**Minimum direct gaps of crystals of space group R-3m**

This table covers 12 crystals of space group R-3m. Listed are minimum direct gaps, calculated at the HSE06@PBE level with GPAW. Before the calculations, each structure was relaxed with LDA. The mean atomic mass is not a calculated result. It follows from the formula.

\begin{tabular}{lrr}
\hline
crystal & minimum direct gap (eV) & mean atomic mass (u) \\
\hline
NaAlO2 & 7.13 & 20.5 \\
NaBiF4 & 6.06 & 51.3 \\
Rb2CdSe2O6 & 5.77 & 48.8 \\
Cs2CdSe2O6 & 5.74 & 57.5 \\
K2CdSe2O6 & 5.65 & 40.4 \\
Na2CdSe2O6 & 5.41 & 37.5 \\
KLaO2 & 5.34 & 52.5 \\
LaAgO2 & 4.47 & 69.7 \\
BaSrO2 & 4.00 & 64.2 \\
InAlN2 & 3.72 & 42.5 \\
LiAlTe2 & 1.23 & 72.3 \\
SnPbTe2 & 0.45 & 145.3 \\
\hline
\end{tabular}

Values of minimum direct gap range from 0.45 eV for SnPbTe2 to 7.13 eV for NaAlO2. The table shows a tendency for mean atomic mass to be lower where minimum direct gap is larger. The tendency does not hold for NaBiF4 and Na2CdSe2O6. With minimum direct gap values of 6.06 eV and 5.41 eV, the mean atomic mass of NaBiF4 is higher: 51.3 u against 37.5 u. Another exception: Cs2CdSe2O6 has a larger minimum direct gap than InAlN2 (5.74 eV versus 3.72 eV), while its mean atomic mass is higher (57.5 u versus 42.5 u).